# Crystals of three elements: c-axis product of resistivity and mean free path, longitudinal speed of sound, basal-plane Drude plasma energy and mean nearest-neighbour distance

I calculated the c-axis product of resistivity and mean free path, longitudinal speed of sound, basal-plane Drude plasma energy and mean nearest-neighbour distance of 7 crystals of three elements with PBEsol in the unnamed plane-wave code, and the results are in the table below.

| crystal | structure | c-axis product of resistivity and mean free path (×10⁻¹⁶ Ω m²) | longitudinal speed of sound (km/s) | basal-plane Drude plasma energy (eV) | mean nearest-neighbour distance (Å) |
|---|---|---|---|---|---|
| In2Ni3Sn | P6/mmm | 7.2 | 4.78 | 3.66 | 2.5974 |
| Cu2AgPt | P4mm | 11.0 | 4.30 | 6.98 | 2.5399 |
| In2Au2Sn | P-3m1 | 11.3 | 2.79 | 7.92 | 2.8146 |
| VAlC2 | R-3m | 16.3 | 9.96 | 4.97 | 2.0725 |
| TaCuW2 | P4mm | 17.1 | 4.87 | 3.87 | 2.6834 |
| Ta2AsP | P-6m2 | 40.2 | 5.55 | 1.69 | 2.5384 |
| Mo2Si3Ge | P4mm | 43.7 | 7.93 | 2.13 | 2.5941 |

The mean nearest-neighbour distance and the longitudinal speed of sound mostly move in opposite directions here: when the mean nearest-neighbour distance is larger, the longitudinal speed of sound tends to be lower. This does not hold for TaCuW2 and Cu2AgPt. Although TaCuW2 has a larger mean nearest-neighbour distance, 2.6834 Å against 2.5399 Å, its longitudinal speed of sound of 4.87 km/s is higher than the 4.30 km/s of Cu2AgPt. The lowest longitudinal speed of sound belongs to In2Au2Sn, at 2.79 km/s. The highest belongs to VAlC2, at 9.96 km/s.